The table lists 7 films with (010) faces with their net spin moment per atom and mean nearest-neighbour distance. All values were calculated with PBEsol in the unnamed plane-wave code.

```
crystal         crystal structure                   film  net moment per atom (μB)  mean nearest-neighbour distance (Å)
Mn2Fe3(010)                  Fmmm                  7.8 Å                       1.8                                2.350
FeCoNi(010)                  Imm2                  3.5 Å                       1.8                                2.381
MnCoP(010)                   Pnma                  3.4 Å                       1.1                                2.248
MnW(010)                     Cmm2                  4.2 Å                       0.8                                2.458
NiWO4(010)                   P2/c                 16.9 Å                       0.3                                1.854
Ti2VSi2Ge(010)                  –  9 Å, V at the surface                       0.2                                2.534
Ti3CrCN3(010)                  Cm                  7.5 Å                       0.1                                1.970
```

Ti2VSi2Ge(010) has the largest mean nearest-neighbour distance in the table, at 2.534 Å. NiWO4(010) has the smallest mean nearest-neighbour distance, at 1.854 Å. These crystals show no clear relation between mean nearest-neighbour distance and net spin moment per atom.